Films with (001) faces compared by ionisation energy, minimum direct gap and electron affinity

Listed below are 14 films with (001) faces with their ionisation energy, minimum direct gap and electron affinity, each worked out in GPAW with HSE06@PBE. The atomic positions and cell shapes were relaxed in advance, using PBE.

```json
[
  {"crystal": "RbF(001)", "crystal structure": "rock salt", "film": "17.2 Å", "ionisation energy (eV)": 7.44, "minimum direct gap (eV)": 6.794, "electron affinity (eV)": 0.67},
  {"crystal": "Rb5H4Cl(001)", "crystal structure": "I4/mmm", "film": "6.2 Å", "ionisation energy (eV)": 4.33, "minimum direct gap (eV)": 3.657, "electron affinity (eV)": 0.67},
  {"crystal": "ZrHfO4(001)", "crystal structure": "P2_1", "film": "15.9 Å", "ionisation energy (eV)": 5.55, "minimum direct gap (eV)": 4.251, "electron affinity (eV)": 1.32},
  {"crystal": "PbCO3(001)", "crystal structure": "Pnma", "film": "4.3 Å", "ionisation energy (eV)": 6.97, "minimum direct gap (eV)": 5.076, "electron affinity (eV)": 2.12},
  {"crystal": "MgS(001)", "crystal structure": "rock salt", "film": "10.4 Å", "ionisation energy (eV)": 6.27, "minimum direct gap (eV)": 4.264, "electron affinity (eV)": 2.31},
  {"crystal": "AlPO4(001)", "crystal structure": "P2_1", "film": "13.5 Å", "ionisation energy (eV)": 9.23, "minimum direct gap (eV)": 6.384, "electron affinity (eV)": 2.85},
  {"crystal": "CaZnF4(001)", "crystal structure": "I4_1/a", "film": "11.2 Å", "ionisation energy (eV)": 10.32, "minimum direct gap (eV)": 7.315, "electron affinity (eV)": 3.01},
  {"crystal": "MgZnO2(001)", "crystal structure": "–", "film": "9 Å, Zn at the surface", "ionisation energy (eV)": 5.94, "minimum direct gap (eV)": 4.125, "electron affinity (eV)": 3.02},
  {"crystal": "PbTe(001)", "crystal structure": "rock salt", "film": "6.6 Å", "ionisation energy (eV)": 4.82, "minimum direct gap (eV)": 1.684, "electron affinity (eV)": 3.15},
  {"crystal": "Si2Ge(001)", "crystal structure": "C2/m", "film": "10.1 Å, H-capped", "ionisation energy (eV)": 5.27, "minimum direct gap (eV)": 2.127, "electron affinity (eV)": 3.33},
  {"crystal": "SiO2(001)", "crystal structure": "rutile", "film": "12.1 Å", "ionisation energy (eV)": 8.17, "minimum direct gap (eV)": 4.405, "electron affinity (eV)": 3.77},
  {"crystal": "BaAg2SnSe4(001)", "crystal structure": "I222", "film": "12.9 Å", "ionisation energy (eV)": 5.46, "minimum direct gap (eV)": 1.411, "electron affinity (eV)": 4.04},
  {"crystal": "ZnO(001)", "crystal structure": "rock salt", "film": "6.5 Å", "ionisation energy (eV)": 6.55, "minimum direct gap (eV)": 3.425, "electron affinity (eV)": 4.26},
  {"crystal": "Al4GeO8(001)", "crystal structure": "C2/m", "film": "15.2 Å", "ionisation energy (eV)": 7.94, "minimum direct gap (eV)": 3.642, "electron affinity (eV)": 4.30}
]
```

On the whole, crystals with a higher ionisation energy also have a larger minimum direct gap, though not every pair follows this. Not every crystal fits, though. Al4GeO8(001) has a higher ionisation energy than MgS(001) (7.94 eV against 6.27 eV), yet a smaller minimum direct gap (3.642 eV against 4.264 eV). The ionisation energy of ZrHfO4(001), 5.55 eV, is very close to that of BaAg2SnSe4(001), 5.46 eV. Their minimum direct gap is not: 4.251 eV for ZrHfO4(001) and 1.411 eV for BaAg2SnSe4(001). Of all the crystals in the table, CaZnF4(001) has the largest minimum direct gap at 7.315 eV, while BaAg2SnSe4(001) has the smallest minimum direct gap at 1.411 eV.